The following table summarises the formation energy and minimum direct gap of 12 crystals of space group Cmmm, each calculated with PBE as implemented in GPAW.

```
crystal,formation energy (eV/atom),minimum direct gap (eV)
ZnCdH4,0.269,1.442
MgZnTe2,-0.622,1.552
ScInN2,-0.734,1.265
Mg3ZnSe4,-1.019,0.692
Mg3ZnS4,-1.204,1.441
TiSnO4,-2.303,1.668
Mg3ZnO4,-2.336,3.227
MgNb2O6,-2.690,2.296
Ba2SrZrTi2O9,-3.133,2.184
ZrTiO4,-3.170,2.226
SrCaZr2O6,-3.259,3.366
Sr3PbF8,-3.527,5.276
```

Looking down the table, one sees that the minimum direct gap mostly runs opposite to the formation energy: crystals with a higher formation energy usually have a smaller minimum direct gap. The trend does not hold for ZnCdH4 and Mg3ZnSe4. Although ZnCdH4 has the higher formation energy of the two (0.269 eV/atom against -1.019 eV/atom), its minimum direct gap is larger than that of Mg3ZnSe4 (1.442 eV against 0.692 eV). The largest minimum direct gap in the table belongs to Sr3PbF8, with 5.276 eV, and the smallest minimum direct gap to Mg3ZnSe4, with 0.692 eV.